Work function, density of states near the Fermi level and surface energy of films with (100) faces, computed values

All work function, density of states near the Fermi level and surface energy values for the 7 films with (100) faces below were calculated in GPAW 26.7.0 at the r2SCAN level.

```
crystal        crystal structure    film  work function (eV)  DOS within 0.2 eV of the Fermi level (states/eV per atom)  surface energy (J/m²)
CoP(100)                    Pnma  10.0 Å                 5.2                                                       0.45                   2.14
TlAuSe2(100)               I-4m2   9.2 Å                 4.7                                                       0.37                   0.01
NiPdGe2(100)              Pmn2_1   7.0 Å                 4.6                                                       0.45                   1.36
ZrAl3(100)                I4/mmm  10.0 Å                 4.3                                                       0.37                   1.80
LaOs2Si2(100)             I4/mmm   6.3 Å                 4.1                                                       0.75                   2.30
MgSc2Ga2(100)             P4/mbm   7.2 Å                 3.7                                                       0.88                   1.55
TiSi(100)                   Pnma   9.7 Å                 2.9                                                       0.50                   2.46
```

In general, a larger work function goes along with a lower density of states near the Fermi level in this set. This is not without exceptions. CoP(100), whose work function of 5.2 eV is larger than that of ZrAl3(100) (4.3 eV), has a density of states near the Fermi level of 0.45 states/eV per atom, which is higher than the 0.37 states/eV per atom of ZrAl3(100).